Collected here are the band gap and effective electron mass of 14 crystals that contain nitrogen, as obtained from PBE calculations in FLEUR MaX-R8.1. The crystal structures had been relaxed beforehand with PBEsol.

```
crystal	structure	band gap (eV)	electron mass (mₑ)
Sc2AlInN4	Pmm2	1.275	0.56
Sc4InN5	I4/m	0.979	0.56
ScInN2	P2/m	1.599	0.44
Sc5AlN6	Cm	0.704	0.43
Zr2SN2	P6_3/mmc	0.608	0.43
Y2InN3	P-3m1	1.314	0.42
Y4InN5	R-3m	0.718	0.32
YGa2N3	P-3m1	1.182	0.31
Y2ScGaN4	R3m	0.579	0.30
ZrSi4GeN8	F-43m	2.913	0.30
YSc2GaN4	I4/mmm	0.514	0.29
GaInN2	R-3m	0.600	0.27
Ca3SbN	Pm-3m	0.369	0.15
Y2Ga3N5	Immm	0.366	0.08
```

Where the effective electron mass is larger, the band gap is mostly larger too. For Sc4InN5 and ZrSi4GeN8 the tendency does not hold. With 0.56 mₑ, the effective electron mass of Sc4InN5 is larger than the 0.30 mₑ of ZrSi4GeN8, yet its band gap, 0.979 eV, is smaller than 2.913 eV. Likewise, Zr2SN2 has a larger effective electron mass than YGa2N3 (0.43 mₑ versus 0.31 mₑ), while its band gap is smaller, with 0.608 eV for Zr2SN2 against 1.182 eV for YGa2N3. Taken on their own, the 5 crystals that contain gallium give a mean effective electron mass of 0.25 mₑ, against 0.40 mₑ for the rest. Band gaps calculated with PBE are usually smaller than measured ones.